# Crystals of space group Amm2: formation energy, density and density of states near the Fermi level

Here we collect the formation energy, density and density of states near the Fermi level of 17 crystals of space group Amm2. The values come from calculations with PBE, run in SIESTA 5.4.2. The column for mean atomic mass does not come from the calculations. It is taken from the formula.

```
crystal     formation energy (eV/atom)  density (g/cm³)  mean atomic mass (u)  DOS within 0.2 eV of the Fermi level (states/eV per atom)
ZrHfS3O                         −1.971              5.3                 63.65                                                       0.05
TiWO5                           −2.544              5.6                 44.53                                                       0.09
Al4As3N                         −0.480              3.6                 43.34                                                       0.11
HfTiSi4                         −0.565              6.1                 56.45                                                       0.24
Cu5AuSn2                         0.016             10.1                 94.02                                                       0.27
Sr4InAuN2                       −0.730              5.7                 86.29                                                       0.29
VWO5                            −2.268              5.8                 44.97                                                       0.31
La2CoPdSi4                      −0.669              6.0                 69.44                                                       0.38
AuPd5Sn2                        −0.411             11.8                120.81                                                       0.42
TiTaSi4                         −0.423              6.4                 56.86                                                       0.45
AlNi                            −0.474              5.7                 42.84                                                       0.50
NiAgO4                          −0.024              6.0                 38.43                                                       0.56
CdCoB2                           0.291              7.2                 48.24                                                       0.57
CoAgO4                          −0.115              5.9                 38.47                                                       0.78
Co5PdSiGe2                      −0.169              8.4                 63.83                                                       0.86
Fe2CoPd3                         0.024              9.9                 81.65                                                       1.02
CoNi2Pd3                         0.078             10.3                 82.60                                                       1.53
```

In most cases, a higher formation energy comes with a higher density. An exception is Al4As3N. Its formation energy of −0.480 eV/atom is higher than the −2.268 eV/atom of VWO5. Its density of 3.6 g/cm³ is lower than the 5.8 g/cm³ of VWO5. Among these crystals, 5 contain palladium. Their mean density is 9.3 g/cm³. For the rest it is 6.1 g/cm³.

Measured volumes are usually slightly smaller than those from PBE. Densities from PBE are thus slightly too low. These calculations do not show whether all of these crystals can be made. Some exist only on paper.